Computed maximum gap near the Fermi level and substitution energy of selected calcium-doped crystals

I calculated the maximum gap near the Fermi level and substitution energy for 9 calcium-doped crystals with PBE, using VASP 6.6.1, and list the results below.

\begin{tabular}{lrrrr}
\hline
crystal & crystal structure & defect & max. gap near the Fermi level (eV) & substitution energy (eV) \\
\hline
LiC & Immm & Ca-doped, −1\% biaxial strain in the (001) plane, cell of 64 atoms & 3.0 & 1.1 \\
RbBr & Immm & Ca-doped, +3\% biaxial strain in the (110) plane, cell of 32 atoms & 3.9 & 1.3 \\
KYC4 & C2/m & Ca-doped, cell of 36 atoms & 2.3 & 2.7 \\
KZnP & P6\_3/mmc & Ca-doped, −1\% biaxial strain in the (0001) plane, cell of 24 atoms & 0.6 & 0.2 \\
Y4ZrHfO10 & Amm2 & Ca-doped, cell of 32 atoms & 4.4 & 4.0 \\
Li2BrCl & P4/mmm & Ca-doped, cell of 32 atoms & 5.0 & 1.7 \\
Na3WN3 & Cc & Ca-doped, cell of 28 atoms & 1.5 & -1.0 \\
NaLiC2 & Imm2 & Ca-doped, cell of 32 atoms & 3.0 & 0.5 \\
BaSb2O6 & P-31m & Ca-doped, cell of 54 atoms & 2.8 & 0.6 \\
\hline
\end{tabular}

As a rule, a larger maximum gap near the Fermi level goes with a higher substitution energy in this table, with some exceptions. The tendency does not hold for Ca-doped LiC and Ca-doped KYC4. Although Ca-doped LiC has the larger maximum gap near the Fermi level, 3.0 eV compared with 2.3 eV, its substitution energy of 1.1 eV is lower than the 2.7 eV of Ca-doped KYC4. The substitution energy ranges from −1.0 eV for Ca-doped Na3WN3 to 4.0 eV for Ca-doped Y4ZrHfO10.